Point defects in crystals that contain nickel: calculated maximum shift of a host atom and maximum atomic spin moment

This memo covers 8 point defects in crystals that contain nickel. Their maximum shift of a host atom and maximum atomic spin moment come from PBE calculations run in VASP and are given in the table that follows.

```
crystal,crystal structure,defect,max. shift of a host atom (Å),max. spin moment of an atom (μB)
Fe2Co2NiPt,P4mm,"Co vacancy (13-fold site), cell of 23 atoms",0.08,2.84
MnNi3,Cu3Au type,"N interstitial, cell of 33 atoms",0.07,3.35
RbNiCl3,P6_3/mmc,"Ni interstitial, cell of 31 atoms",1.21,1.44
Ni23B6,Fm-3m,"B vacancy, cell of 28 atoms",0.03,0.51
Ti2MnNiO6,R3,"Ni-on-Mn antisite, cell of 40 atoms",0.04,4.22
TiNiO3,R-3,"Ni interstitial, cell of 41 atoms",0.27,1.44
Fe3Co2Ni,Cmmm,"Co vacancy, cell of 23 atoms",0.16,2.79
FeCoNi,P3m1,"Ni-on-Fe antisite, +1.5% biaxial strain in the (0001) plane, cell of 27 atoms",0.02,2.60
```

The largest maximum atomic spin moment in the table belongs to the Ni-on-Mn antisite in Ti2MnNiO6, and the smallest maximum atomic spin moment belongs to the B vacancy in Ni23B6. There is no clear connection here between maximum atomic spin moment and maximum shift of a host atom.